The table below gives the volume per atom, minimum direct gap and density of 11 crystals of space group P2/m that contain oxygen, as calculated with r2SCAN in VASP. The mean atomic mass is not a result of the calculations. It follows directly from the chemical formula.

| crystal | volume per atom (Å³) | minimum direct gap (eV) | mean atomic mass (u) | density (g/cm³) |
|---|---|---|---|---|
| SiGe3O8 | 8.9 | 3.072 | 31 | 5.78 |
| Cu7AgO4 | 13.5 | 0.711 | 51 | 6.34 |
| Y4S3O3 | 18.7 | 1.214 | 50 | 4.44 |
| Mg6ZnCdO8 | 9.8 | 3.464 | 28 | 4.77 |
| TiGe3O8 | 9.6 | 1.838 | 33 | 5.66 |
| Mg4TiSnO8 | 10.6 | 3.272 | 28 | 4.37 |
| Hf3GeO8 | 11.6 | 3.183 | 61 | 8.75 |
| AlIn3Cu4O8 | 12.8 | 0.931 | 47 | 6.13 |
| Si3GeO8 | 8.2 | 4.811 | 24 | 4.82 |
| Hf3SnO8 | 12.3 | 3.826 | 65 | 8.77 |
| TlCu7O4 | 14.5 | 0.804 | 59 | 6.82 |

As a rule, the minimum direct gap and the volume per atom move in opposite directions in this table, although individual crystals may depart from this. Compare Hf3SnO8 and SiGe3O8: the minimum direct gap is larger for Hf3SnO8 (3.826 eV against 3.072 eV), whereas the volume per atom of Hf3SnO8 is larger (12.3 Å³ against 8.9 Å³). This does not follow the tendency.